Calculations with SevenNet-l3i5 in SevenNet 0.13.0 supplied the transverse speed of sound and lattice parameter a shown for the 7 crystals of space group P2_1 that contain cobalt in this table.

| crystal | transverse speed of sound (km/s) | a (Å) |
|---|---|---|
| CoPdGe2 | 1.59 | 4.74 |
| Ga2FeCo | 1.83 | 4.69 |
| FeCoSn2 | 1.97 | 5.09 |
| CoIrSiGe | 2.05 | 4.63 |
| GaCo2As | 2.18 | 4.62 |
| CoIrSi2 | 2.29 | 4.57 |
| CoNiSiGe | 2.50 | 4.56 |

Sorting the table by lattice parameter a shows the transverse speed of sound changing in the opposite direction in most cases, if not in all. Not every pair follows it, however. For FeCoSn2 the lattice parameter a is 5.09 Å and for CoPdGe2 it is 4.74 Å, so FeCoSn2 has the larger lattice parameter a, but its transverse speed of sound of 1.97 km/s is higher than the 1.59 km/s found for CoPdGe2.

The largest lattice parameter a in the set belongs to FeCoSn2 (5.09 Å), and the smallest belongs to CoNiSiGe (4.56 Å). The 3 crystals that contain silicon have a mean lattice parameter a of 4.59 Å, while the remaining ones average 4.79 Å.